Calculations with PET-MAD-S 1.6 in UPET 0.3.1 yield the elastic constant C11, elastic constant C12, density and transverse speed of sound of 11 crystals that contain lithium, which the table collects.

```
crystal    structure  C11 (GPa)  C12 (GPa)  density (g/cm³)  transverse speed of sound (km/s)
LiSc       CsCl type         74      46.02            2.031                              3.31
Li8TiO6       P6_3cm        151      49.70            2.345                              4.96
Li3In          Fm-3m         27      22.78            3.070                              1.80
LiYS2           R-3m        119      29.55            3.253                              3.13
LiAgCl2       P4/mmm         59      38.00            3.850                              1.82
Li4AgI5         R-3m         44      13.71            4.682                              1.77
Sr2LiPt          R3m         49      19.11            4.759                              1.58
NaLiVBiO6         R3        191      84.83            5.408                              2.56
Li2ZrWO6          R3        209      53.02            5.992                              3.59
LiPb       CsCl type         47      29.61            7.981                              1.13
LiIn2Ir      Heusler        130      96.88           10.488                              2.01
```

No crystal here exceeds Li8TiO6 in transverse speed of sound, and none falls below LiPb. As a tendency, the elastic constant C11 is higher in those crystals whose transverse speed of sound is higher. The tendency does not hold for LiSc and NaLiVBiO6. Although LiSc has a higher transverse speed of sound (3.31 km/s, compared with 2.56 km/s), its elastic constant C11 is lower: 74 GPa against 191 GPa. A mean transverse speed of sound of 3.70 km/s is found for the 3 crystals that contain oxygen, compared with 2.07 km/s for the rest.